## A table of crystals that contain silicon and their density and density of states near the Fermi level

We calculated the density and density of states near the Fermi level of 10 crystals that contain silicon. The method was LDA, and the program was CP2K. The results fill the table below.

| crystal | structure | density (g/cm³) | DOS within 0.2 eV of the Fermi level (states/eV per atom) |
|---|---|---|---|
| SiSn | P3m1 | 4.7 | 0.11 |
| BSi2N | Pmm2 | 3.2 | 0.17 |
| Si4Sn3C | Pm | 4.8 | 0.18 |
| Si2GeSn | P3m1 | 4.4 | 0.19 |
| Si4SnC | Imm2 | 3.8 | 0.22 |
| Si3C2 | R-3m | 3.2 | 0.22 |
| ZrCuSi2 | P4/nmm | 5.9 | 0.39 |
| In3Ni4Si3 | Pm | 7.6 | 0.43 |
| SiPbBi2 | R3m | 8.4 | 0.48 |
| CoNi3SiGe | P3m1 | 8.8 | 0.55 |

As a rule, the density goes up with the density of states near the Fermi level. It is a tendency, not a law. The tendency does not hold for Si3C2 and SiSn. With 0.22 states/eV per atom against 0.11 states/eV per atom, Si3C2 has the higher density of states near the Fermi level, but with 3.2 g/cm³ against 4.7 g/cm³, its density is lower.

Si4SnC breaks the pattern too when set beside Si4Sn3C. It has the higher density of states near the Fermi level of the two, 0.22 states/eV per atom against 0.18 states/eV per atom. Its density of 3.8 g/cm³ is still lower than the 4.8 g/cm³ found for Si4Sn3C. Split the table in two. The 3 crystals that contain carbon average 3.9 g/cm³ in density, the rest 6.1 g/cm³.